This table contains energy above the bulk and net spin moment per atom of 10 sheets that contain tin, computed at the rev-vdW-DF2 level with VASP.

```
crystal            form  energy above the bulk (J/m²)  net moment per atom (μB)
VSnSe4         2 layers                           0.4                     0.054
CuSn3O4        2 layers                           0.3                     0.061
MoSn2S6    single layer                           0.3                     0.097
VSnSe2S2   single layer                           0.4                     0.125
NiSnP2Se6      2 layers                           0.3                     0.164
NiSnBr6        2 layers                           0.2                     0.250
NiSnCl2O2  single layer                           0.3                     0.333
CoSnCl6    single layer                           0.2                     0.375
MnSnP2S6   single layer                           0.3                     0.500
MnSnCl6        2 layers                           0.2                     0.625
```

Of the listed crystals, MnSnCl6 has the largest net spin moment per atom, at 0.625 μB, and VSnSe4 the smallest, at 0.054 μB. In general, the net spin moment per atom is smaller where the energy above the bulk is higher.

Not all crystals follow this pattern. For MnSnP2S6, the energy above the bulk is 0.3 J/m² and thus higher than the 0.2 J/m² of NiSnBr6, while the net spin moment per atom of MnSnP2S6 (0.500 μB) is larger than that of NiSnBr6 (0.250 μB). Averaged over the 3 crystals that contain chlorine, the net spin moment per atom is 0.444 μB. The remaining crystals average 0.179 μB.